## Table of crystals of three elements with mean nearest-neighbour distance, formation energy and maximum zone-centre phonon frequency without LO shift

I computed mean nearest-neighbour distance, formation energy and maximum zone-centre phonon frequency without LO shift for 6 crystals of three elements with r2SCAN+rVV10, using VASP. The results are in the table.

```
crystal    structure  mean nearest-neighbour distance (Å)  formation energy (eV/atom)  max. phonon at Γ, no LO shift (cm⁻¹)
WSnS4          P-6m2                                 2.50                      -0.513                                   411
AlGeTe3        P-31m                                 2.59                      -0.292                                   294
SnSeS          P-3m1                                 2.63                      -0.516                                   333
HfSiSe        P4/nmm                                 2.67                      -1.130                                   342
GeSb2Se4         R3m                                 2.77                      -0.234                                   219
In2Ge2Te5      P-3m1                                 2.88                      -0.230                                   193
```

The formation energy ranges from -1.130 eV/atom for HfSiSe to -0.230 eV/atom for In2Ge2Te5. Where the formation energy is higher, the maximum zone-centre phonon frequency without LO shift is mostly lower. One exception: WSnS4 has a higher formation energy than SnSeS, -0.513 eV/atom against -0.516 eV/atom, but its maximum zone-centre phonon frequency without LO shift is higher, 411 cm⁻¹ against 333 cm⁻¹. Averaged over the 3 crystals that contain germanium, the formation energy is -0.252 eV/atom. For the others it is -0.720 eV/atom.